## Table of minimum direct gap, mean nearest-neighbour distance and lattice parameter c for crystals of space group I-42d that contain selenium

Each row of the table is one of 7 crystals of space group I-42d that contain selenium. The columns give minimum direct gap, mean nearest-neighbour distance and lattice parameter c, calculated with WC and the program GPAW 26.7.0.

| crystal | minimum direct gap (eV) | mean nearest-neighbour distance (Å) | c (Å) |
|---|---|---|---|
| GaAgSe2 | 0.164 | 2.48 | 11.14 |
| SiSe2 | 2.293 | 2.29 | 9.09 |
| LiInSe2 | 1.568 | 2.55 | 11.66 |
| AlAgSe2 | 1.039 | 2.46 | 11.03 |
| GeSe2 | 1.541 | 2.38 | 9.69 |
| LiAlSe2 | 2.902 | 2.44 | 10.68 |
| LiGaSe2 | 2.052 | 2.45 | 10.79 |

Look at the column for the lattice parameter c. Its largest entry, 11.66 Å, is that of LiInSe2. Its smallest entry, 9.09 Å, is that of SiSe2. The order by the mean nearest-neighbour distance and the order by the lattice parameter c are identical. There is no exception in this table. We now average the lattice parameter c over two groups. For the 3 crystals that contain lithium, the mean is 11.04 Å. For all others it is 10.24 Å. Look at LiAlSe2 10.68 Å, LiGaSe2 10.79 Å, LiInSe2 11.66 Å. The crystals differ only in one element, which descends its group. The lattice parameter c increases throughout.